### Table of minimum optical phonon frequency and maximum zone-centre phonon frequency without LO shift: crystals that contain aluminium

The table gives minimum optical phonon frequency and maximum zone-centre phonon frequency without LO shift for 13 crystals that contain aluminium, calculated with SevenNet-0 in SevenNet. Mean atomic mass needs no calculation and is derived from the formula.

```
crystal,structure,mean atomic mass (u),min. optical phonon at Γ (cm⁻¹),"max. phonon at Γ, no LO shift (cm⁻¹)"
Al2CO,P-6m2,20,280.8,755.5
Al2Ni,CdI2 type,38,170.7,394.2
AlFe2Mo,Heusler,59,122.9,313.9
AlCu2BS4,I-4,37,81.6,550.0
Mn4AlGaC2,P-6m2,43,67.5,511.0
AlGa2Cu3O6,C2/m,38,63.0,679.2
V4AlTe8,F-43m,96,58.8,269.7
Li6AlIn5,P3m1,54,23.0,273.8
CsLaAl2Ge2,Pmm2,79,15.6,316.4
YScAl2As4,I4/mmm,61,-66.7,220.0
NbAlO4,P-4m2,31,-92.0,700.4
CaAl2SnO6,R32,31,-201.2,742.4
SrTiAl2O6,I-42m,29,-252.1,806.5
```

Knowing the minimum optical phonon frequency of a crystal here says little about its maximum zone-centre phonon frequency without LO shift. The minimum optical phonon frequency is highest for Al2CO and lowest for SrTiAl2O6.

As usual, negative values in the phonon table mark imaginary frequencies, so the structure is not stable in its present form. Whether every crystal here can actually be made is not shown by calculations of this kind. Some exist only on paper.